Crystals of space group C2/c: volume per atom and density

The table lists the volume per atom and density of 8 crystals of space group C2/c, calculated with EAM in LAMMPS. The calculations do not provide the mean atomic mass. It is obtained from the formula of each crystal.

| crystal | volume per atom (Å³) | density (g/cm³) | mean atomic mass (u) |
|---|---|---|---|
| Ni2Pd | 12.4 | 9.981 | 74.6 |
| Co2Pd | 12.6 | 9.867 | 74.8 |
| NiPd3 | 14.0 | 11.195 | 94.5 |
| CoPd3 | 14.0 | 11.242 | 94.5 |
| TaW2Mo | 16.3 | 16.452 | 161.1 |
| AgAuPt | 15.8 | 17.488 | 166.6 |
| AuPt3 | 16.2 | 20.085 | 195.6 |
| AuPt2 | 15.6 | 20.852 | 195.7 |

- On the whole, the volume per atom and the mean atomic mass rise together, with a larger volume per atom mostly matching a higher mean atomic mass.
- TaW2Mo and AuPt2 run against this tendency. TaW2Mo has the larger volume per atom of the two (16.3 Å³ against 15.6 Å³), yet its mean atomic mass is lower (161.1 u against 195.7 u).
- Across the table, the volume per atom spans from 12.4 Å³ for Ni2Pd up to 16.3 Å³ for TaW2Mo.